Maximum gap near the Fermi level, outward shift of the neighbours and defect formation energy of point defects in crystals that contain bismuth

For 10 point defects in crystals that contain bismuth, the maximum gap near the Fermi level, outward shift of the neighbours and defect formation energy were calculated at the PBEsol level in VASP. The results are tabulated below.

| crystal | crystal structure | defect | max. gap near the Fermi level (eV) | mean outward shift of neighbours (Å) | defect formation energy (eV) |
|---|---|---|---|---|---|
| GeBiSbTe4 | – | Bi-on-Te antisite (next to 3 Bi), sheet, cell of 28 atoms | 0.5 | -0.10 | 0.74 |
| Na3BiSe4 | I-43m | Se-on-Bi antisite, cell of 32 atoms | 0.9 | -0.17 | 0.92 |
| BiSbTe3 | – | Bi-on-Te antisite (next to 2 Bi and 1 Sb), sheet, cell of 20 atoms | 0.6 | -0.09 | 1.04 |
| BiSb3Te6 | – | Sb-on-Te antisite (site 3 of 6), sheet, cell of 20 atoms | 0.6 | -0.06 | 1.05 |
| BiSb3Te3Se3 | – | Se-on-Sb antisite (next to 3 Se), sheet, cell of 20 atoms | 0.4 | 0.15 | 1.15 |
| BiSb3Te5Se | – | Bi-on-Te antisite (site 3 of 5), sheet, cell of 20 atoms | 0.5 | -0.02 | 1.26 |
| Bi2Te2Se | – | Bi-on-Te antisite, sheet, cell of 35 atoms | 0.8 | -0.08 | 1.31 |
| Bi3SbSe6 | – | Se vacancy (site 1 of 6), sheet, cell of 19 atoms | 0.4 | -0.07 | 1.46 |
| Sr6BiSbN2 | Fm-3m | N vacancy, cell of 29 atoms | 0.3 | 0.11 | 2.57 |
| NaTi2BiO6 | P4mm | O vacancy (4-fold site), cell of 29 atoms | 1.4 | 0.03 | 4.31 |

As a rule, where the defect formation energy was higher, the outward shift of the neighbours was larger too. The trend did not hold for the Se vacancy in Bi3SbSe6 compared with the Se-on-Sb antisite in BiSb3Te3Se3. Although the Se vacancy in Bi3SbSe6 had the higher defect formation energy (1.46 eV versus 1.15 eV), its outward shift of the neighbours (-0.07 Å) was smaller than that of the Se-on-Sb antisite in BiSb3Te3Se3 (0.15 Å). The O vacancy in NaTi2BiO6 came out with the highest defect formation energy, 4.31 eV. At the other end, the Bi-on-Te antisite in GeBiSbTe4 gave 0.74 eV. Each defect was neutral, and the pure elements served as the reservoir for exchanged atoms in the energies.